## Calculated mean nearest-neighbour distance, isotopically pure lattice thermal conductivity at 300 K, maximum zone-centre phonon frequency without LO shift and formation energy of crystals of space group P4/nmm

The table lists the mean nearest-neighbour distance, isotopically pure lattice thermal conductivity at 300 K, maximum zone-centre phonon frequency without LO shift and formation energy of 6 crystals of space group P4/nmm, as calculated with r2SCAN in VASP 6.6.1.

| crystal | mean nearest-neighbour distance (Å) | lattice thermal conductivity at 300 K, single isotopes (W/(m K)) | max. phonon at Γ, no LO shift (cm⁻¹) | formation energy (eV/atom) |
|---|---|---|---|---|
| KMgSb | 3.16 | 3.9 | 269 | -0.74 |
| RbMgSb | 3.20 | 3.2 | 262 | -0.73 |
| CsMgSb | 3.24 | 2.2 | 256 | -0.74 |
| KCdP | 2.94 | 2.8 | 254 | -0.47 |
| RbCdP | 2.98 | 2.7 | 247 | -0.45 |
| CsCdP | 3.02 | 2.2 | 244 | -0.46 |

Crystals with a higher formation energy tend to have a lower maximum zone-centre phonon frequency without LO shift. An exception is found in RbMgSb and CsMgSb: although the formation energy of RbMgSb is higher (-0.73 eV/atom against -0.74 eV/atom), its maximum zone-centre phonon frequency without LO shift is higher than that of CsMgSb (262 cm⁻¹ against 256 cm⁻¹). For the 3 crystals that contain cadmium, the maximum zone-centre phonon frequency without LO shift averages 248 cm⁻¹. The other crystals average 262 cm⁻¹. For KMgSb 269 cm⁻¹, RbMgSb 262 cm⁻¹, CsMgSb 256 cm⁻¹, where one element is replaced by the next one down its group, the maximum zone-centre phonon frequency without LO shift decreases at each step. The maximum zone-centre phonon frequency without LO shift is highest for KMgSb, at 269 cm⁻¹, and lowest for CsCdP, at 244 cm⁻¹.